This entry records Poisson's ratio, elastic constant C33 and minimum optical phonon frequency for 18 crystals of two elements. None of the values are measured: each comes from an r2SCAN calculation in the unnamed plane-wave code.

| crystal | Poisson's ratio | C33 (GPa) | min. optical phonon at Γ (cm⁻¹) |
|---|---|---|---|
| CdSe (wurtzite) | 0.37 | 81.5 | 33.93 |
| Ge11Sn (P3m1) | 0.21 | 160.6 | 37.45 |
| CdS (wurtzite) | 0.37 | 92.5 | 42.38 |
| Ti3W5 (R32) | 0.41 | 271.8 | 90.88 |
| Ta3Al5 (P4/mmm) | 0.28 | 236.1 | 96.28 |
| TaNb (P4/nmm) | 0.38 | 266.4 | 103.20 |
| NiIr3 (P4/mmm) | 0.26 | 453.7 | 105.98 |
| W5Mo3 (R32) | 0.31 | 416.1 | 107.53 |
| GeO2 (P3_121) | 0.23 | 111.3 | 121.08 |
| In2O3 (R-3c) | 0.33 | 226.7 | 127.62 |
| Ta2Mo3 (R-3m) | 0.32 | 333.3 | 153.82 |
| CO2 (P4_12_12) | 0.12 | 234.6 | 164.96 |
| IrO2 (rutile) | 0.34 | 668.4 | 179.55 |
| RuO2 (rutile) | 0.34 | 581.4 | 182.22 |
| LuB2 (P6/mmm) | 0.12 | 364.5 | 356.54 |
| TaB2 (P6/mmm) | 0.23 | 458.5 | 409.34 |
| MoC (WC type) | 0.22 | 899.7 | 514.64 |
| VN (WC type) | 0.19 | 966.1 | 556.87 |

The highest elastic constant C33 in the table belongs to VN (966.1 GPa), and the lowest to CdSe (81.5 GPa). Where the elastic constant C33 is higher, the minimum optical phonon frequency is mostly higher as well, though not in every case.

Compare Ti3W5 and GeO2. Although Ti3W5 has the higher elastic constant C33 (271.8 GPa, with 111.3 GPa for GeO2), its minimum optical phonon frequency is lower, at 90.88 cm⁻¹ against 121.08 cm⁻¹. Although the elastic constant C33 of NiIr3 (453.7 GPa) is close to that of TaB2 (458.5 GPa), the minimum optical phonon frequency is quite different, 105.98 cm⁻¹ for NiIr3 and 409.34 cm⁻¹ for TaB2.